### Densities for a set of crystals of space group Cmcm

The table below lists the densities of 11 crystals of space group Cmcm, as calculated with PBE in the unnamed code. The mean atomic mass in the table is not a result of the calculations. It follows directly from the chemical formula.

\begin{tabular}{lrr}
\hline
crystal & mean atomic mass (u) & density (g/cm³) \\
\hline
SiC & 20.05 & 3.3 \\
MnAl2B3 & 23.56 & 4.2 \\
SiCl & 31.77 & 1.8 \\
VSi2 & 35.70 & 4.5 \\
Sc & 44.96 & 3.0 \\
In2SiS5 & 52.25 & 3.7 \\
Fe & 55.84 & 7.8 \\
Ga & 69.72 & 6.0 \\
InAs & 94.87 & 6.5 \\
In & 114.82 & 6.9 \\
Hf & 178.49 & 12.4 \\
\hline
\end{tabular}

Of the crystals in the table, Hf has the highest density, at 12.4 g/cm³, and SiCl the lowest, at 1.8 g/cm³. A higher density is generally accompanied by a higher mean atomic mass in this table. The tendency does not hold in every case. Compare MnAl2B3 and Sc: the former has the higher density (4.2 g/cm³ against 3.0 g/cm³), but its mean atomic mass is lower (23.56 u against 44.96 u). Although the atoms of Sc are heavier than those of MnAl2B3, Sc has the lower density. This follows from the volume per atom, which is 24.7 Å³ for Sc and only 9.3 Å³ for MnAl2B3. The larger volume more than offsets the greater mass. A second exception is found in SiC and SiCl: SiC has the higher density (3.3 g/cm³ against 1.8 g/cm³), yet its mean atomic mass of 20.05 u is lower than that of SiCl, which is 31.77 u. Density is the mean atomic mass divided by the volume per atom. For SiCl the mean atomic mass is larger than for SiC, but the volume per atom is also larger, 29.0 Å³ against 10.1 Å³, and by enough to make SiCl the less dense crystal. For the 4 crystals that contain silicon, the mean density amounts to 3.3 g/cm³, compared with 6.7 g/cm³ for the remainder of the table.